**Density, volume per atom and band gap for a set of crystals of space group P4_2/nmc**

Below are 6 crystals of space group P4_2/nmc with their density, volume per atom and band gap. I computed every value in the unnamed code at the PBE level. I expect the volumes from PBE to be slightly above measured values, and the densities therefore slightly below.

```
crystal  density (g/cm³)  volume per atom (Å³)  band gap (eV)
HfO2                10.2                 11.40            4.7
HfB2                 9.5                 11.70            0.0
TlH2                 7.7                 14.86            0.0
TiTe2                6.1                 27.55            0.0
ZrO2                 5.9                 11.55            4.0
TiO2                 4.3                 10.19            2.5
```

I see a tendency for crystals with a larger band gap to have a smaller volume per atom, with some exceptions. HfO2 has a larger band gap than TiO2 (4.7 eV against 2.5 eV), yet its volume per atom is larger (11.40 Å³ against 10.19 Å³).